Crystals of space group I-4m2: calculated lattice thermal conductivity at 300 K, density and mean nearest-neighbour distance

We calculate the lattice thermal conductivity at 300 K, density and mean nearest-neighbour distance of 12 crystals of space group I-4m2 with PET-MAD-S 1.6 in UPET 0.3.1, and the table below gives the results.

| crystal | lattice thermal conductivity at 300 K (W/(m K)) | density (g/cm³) | mean nearest-neighbour distance (Å) |
|---|---|---|---|
| Al2BP3 | 59.93 | 2.504 | 2.21 |
| Al2GaP3 | 46.69 | 2.934 | 2.37 |
| Al2BAs3 | 59.56 | 4.062 | 2.31 |
| Al2GaAs3 | 41.04 | 4.212 | 2.46 |
| MgCd2SeS2 | 7.30 | 4.259 | 2.52 |
| Al2GaN3 | 129.49 | 4.265 | 1.90 |
| Al3Ga2As5 | 34.17 | 4.316 | 2.46 |
| AlGa2As3 | 32.78 | 4.736 | 2.45 |
| MgZn2O3 | 36.63 | 4.761 | 1.97 |
| Cd3SeS2 | 7.49 | 5.023 | 2.57 |
| MgHg4S5 | 1.13 | 6.450 | 2.53 |
| MgHg4Te5 | 1.12 | 6.917 | 2.83 |

The lattice thermal conductivity at 300 K ranges from 1.12 W/(m K) for MgHg4Te5 to 129.49 W/(m K) for Al2GaN3. The mean nearest-neighbour distance tends to fall as the lattice thermal conductivity at 300 K rises: where the lattice thermal conductivity at 300 K is higher, the mean nearest-neighbour distance is mostly smaller. Al2GaP3 and MgZn2O3 go against this tendency: Al2GaP3 has the higher lattice thermal conductivity at 300 K (46.69 W/(m K) against 36.63 W/(m K)), yet its mean nearest-neighbour distance is larger, 2.37 Å against 1.97 Å. The mean lattice thermal conductivity at 300 K comes to 57.67 W/(m K) for the 7 crystals that contain aluminium and to 10.73 W/(m K) for the others.